Using MACE 0.3.16 with MACE-MPA-0, we calculated the surface energy and mean nearest-neighbour distance for 15 films that contain tin. The table shows what came out.

| crystal | crystal structure | film | surface energy (J/m²) | mean nearest-neighbour distance (Å) |
|---|---|---|---|---|
| Si2Sn(110) | I4/mmm | 4.7 Å | 0.45 | 2.5993 |
| CuAu5Sn6(100) | C2/m | 13.2 Å | 0.54 | 2.7844 |
| GeSnO4(100) | Pmn2_1 | 6.1 Å | 1.14 | 1.8643 |
| SnPb(11-20) | R-3m | 6.8 Å | 0.24 | 3.1814 |
| MgSnO2(010) | P2_1/m | 7.1 Å | 0.64 | 2.0357 |
| AuSn4(001) | Ccce | 9.7 Å | 0.39 | 2.8174 |
| SnBi(001) | Cmce | 13.0 Å | 0.25 | 3.1265 |
| SnPb4Te2Se3(11-20) | R3m | 4.5 Å | 0.14 | 2.8936 |
| TiSnS4(110) | Imma | 5.0 Å | 0.29 | 2.3535 |
| Si3SnC4(11-20) | P3m1 | 8.0 Å | 1.71 | 1.8835 |
| Ba2Sn3O8(110) | C2/m | 11.4 Å | 0.77 | 2.1469 |
| Cu3Sn(100) | Pmmn | 8.5 Å | 0.80 | 2.6531 |
| GeSn2Pb3(010) | Imm2 | 20.9 Å | 0.39 | 2.8159 |
| Sn3Te2S(10-10) | P-3m1 | 15.0 Å | 0.20 | 2.8996 |
| AgSnBi(11-20) | R-3m | 9.0 Å | 0.36 | 2.8854 |

Crystals with a higher surface energy mostly have a smaller mean nearest-neighbour distance. The tendency does not hold everywhere. Compare CuAu5Sn6(100) and TiSnS4(110): the surface energy is 0.54 J/m² for CuAu5Sn6(100) and 0.29 J/m² for TiSnS4(110), while the mean nearest-neighbour distance is 2.7844 Å for CuAu5Sn6(100) and 2.3535 Å for TiSnS4(110), so the mean nearest-neighbour distance of CuAu5Sn6(100) is larger.

The 3 crystals that contain lead have a mean surface energy of 0.26 J/m², the others one of 0.63 J/m². Of the crystals in the table, Si3SnC4(11-20) has the highest surface energy, at 1.71 J/m², and SnPb4Te2Se3(11-20) has the lowest surface energy, at 0.14 J/m².